For 10 crystals of the WC type the density of states near the Fermi level, formation energy and lattice parameter a were computed with PW91, using GPAW 26.7.0, and the results are listed below. The average atomic mass is just a consequence of the composition, so it is not an output of the calculations.

```
crystal  mean atomic mass (u)  DOS within 0.2 eV of the Fermi level (states/eV per atom)  formation energy (eV/atom)  a (Å)
TaN                     97.48                                                        0.0                      -1.169  2.950
NbN                     53.46                                                        0.1                      -1.204  2.955
ZnCd                    88.89                                                        0.3                       0.092  2.898
MgCd                    68.36                                                        0.3                      -0.075  3.269
CuPt                   129.31                                                        0.4                      -0.138  2.734
InCd                   113.61                                                        0.4                       0.041  3.264
WN                      98.92                                                        0.5                      -0.120  2.868
MoN                     54.98                                                        0.6                      -0.352  2.870
CoCu                    61.24                                                        1.0                       0.149  2.501
CuRh                    83.23                                                        1.4                       0.090  2.670
```

Crystals with a higher density of states near the Fermi level tend to have a smaller lattice parameter a, though this is a tendency rather than a strict rule. An example that does not fit is MgCd against TaN: 0.3 states/eV per atom against 0.0 states/eV per atom in density of states near the Fermi level, but 3.269 Å against 2.950 Å in lattice parameter a, so the lattice parameter a of MgCd is larger. ZnCd and InCd break the pattern as well. Although InCd has the higher density of states near the Fermi level (0.4 states/eV per atom, compared with 0.3 states/eV per atom for ZnCd), its lattice parameter a of 3.264 Å is larger than the 2.898 Å of ZnCd. If you take only the 3 crystals that contain copper, their mean lattice parameter a is 2.635 Å. For the others it is 3.011 Å.